### Table of basal-plane phonon-limited resistivity at 300 K, electron mean free path at 300 K, basal-plane Drude plasma energy and electron–phonon coupling constant for crystals of space group I4/mmm

This update covers 8 crystals of space group I4/mmm, with the basal-plane phonon-limited resistivity at 300 K, electron mean free path at 300 K, basal-plane Drude plasma energy and electron–phonon coupling constant of each calculated with PBEsol in the unnamed code.

```json
[
  {"crystal": "Al4CuMo", "basal-plane phonon-limited resistivity at 300 K (μΩ cm)": 10.88, "electron mean free path at 300 K (nm)": 24.0, "basal-plane Drude plasma energy (eV)": 4.1, "electron–phonon coupling λ": 0.184},
  {"crystal": "ZrNi2Si2", "basal-plane phonon-limited resistivity at 300 K (μΩ cm)": 15.49, "electron mean free path at 300 K (nm)": 8.6, "basal-plane Drude plasma energy (eV)": 4.6, "electron–phonon coupling λ": 0.280},
  {"crystal": "HfNi2Si2", "basal-plane phonon-limited resistivity at 300 K (μΩ cm)": 15.28, "electron mean free path at 300 K (nm)": 8.7, "basal-plane Drude plasma energy (eV)": 4.7, "electron–phonon coupling λ": 0.289},
  {"crystal": "NbNi2Si2", "basal-plane phonon-limited resistivity at 300 K (μΩ cm)": 34.10, "electron mean free path at 300 K (nm)": 5.4, "basal-plane Drude plasma energy (eV)": 3.2, "electron–phonon coupling λ": 0.299},
  {"crystal": "TaNi2Si2", "basal-plane phonon-limited resistivity at 300 K (μΩ cm)": 30.16, "electron mean free path at 300 K (nm)": 5.6, "basal-plane Drude plasma energy (eV)": 3.7, "electron–phonon coupling λ": 0.350},
  {"crystal": "InAu2", "basal-plane phonon-limited resistivity at 300 K (μΩ cm)": 7.79, "electron mean free path at 300 K (nm)": 12.5, "basal-plane Drude plasma energy (eV)": 8.3, "electron–phonon coupling λ": 0.426},
  {"crystal": "Nb2Mo", "basal-plane phonon-limited resistivity at 300 K (μΩ cm)": 7.66, "electron mean free path at 300 K (nm)": 8.0, "basal-plane Drude plasma energy (eV)": 8.1, "electron–phonon coupling λ": 0.502},
  {"crystal": "Au2Sn", "basal-plane phonon-limited resistivity at 300 K (μΩ cm)": 10.32, "electron mean free path at 300 K (nm)": 10.5, "basal-plane Drude plasma energy (eV)": 7.8, "electron–phonon coupling λ": 0.541}
]
```

At the top end of the basal-plane Drude plasma energy column is InAu2 (8.3 eV), and at the bottom end is NbNi2Si2 (3.2 eV). As a rough rule here, the higher the basal-plane Drude plasma energy, the lower the basal-plane phonon-limited resistivity at 300 K.

Compare ZrNi2Si2 with Al4CuMo. The basal-plane Drude plasma energy is higher for ZrNi2Si2 (4.6 eV against 4.1 eV), but the basal-plane phonon-limited resistivity at 300 K of ZrNi2Si2 is higher (15.49 μΩ cm against 10.88 μΩ cm). The 4 crystals that contain silicon have a mean basal-plane Drude plasma energy of 4.0 eV, compared with 7.1 eV for the rest.